This table lists the band gap and mean nearest-neighbour distance of 17 sheets that contain bromine, calculated with r2SCAN in VASP.

| crystal | band gap (eV) | mean nearest-neighbour distance (Å) |
|---|---|---|
| Zn3FeBr8 | 0.00 | 2.621 |
| TaIBrO | 1.28 | 2.333 |
| Ag2IBr | 2.13 | 2.783 |
| InBr | 2.92 | 2.959 |
| SbBrO | 2.03 | 2.541 |
| PbIBr | 3.12 | 3.116 |
| Cd4I3Br3Cl2 | 3.16 | 2.795 |
| V2Br3ClF2 | 0.47 | 2.231 |
| FeBr2 | 0.00 | 2.613 |
| CdIBr | 3.12 | 2.887 |
| V2Br3F3 | 0.00 | 2.193 |
| Sb2As2I6Br5Cl | 3.06 | 2.570 |
| BiSBr | 1.91 | 2.840 |
| V2Br3Cl3 | 0.00 | 2.437 |
| Tl2Pt4Bi3Br3 | 1.52 | 2.714 |
| GeBr2 | 2.66 | 2.823 |
| Cd2Br3Cl | 3.98 | 2.742 |

As a tendency, the mean nearest-neighbour distance is larger for crystals whose band gap is larger. The tendency does not hold for Sb2As2I6Br5Cl and BiSBr. Although the band gap of Sb2As2I6Br5Cl is larger (3.06 eV compared with 1.91 eV), its mean nearest-neighbour distance, 2.570 Å, is smaller than that of BiSBr, 2.840 Å. The 3 crystals that contain vanadium have a mean band gap of 0.16 eV, compared with 2.21 eV for the others.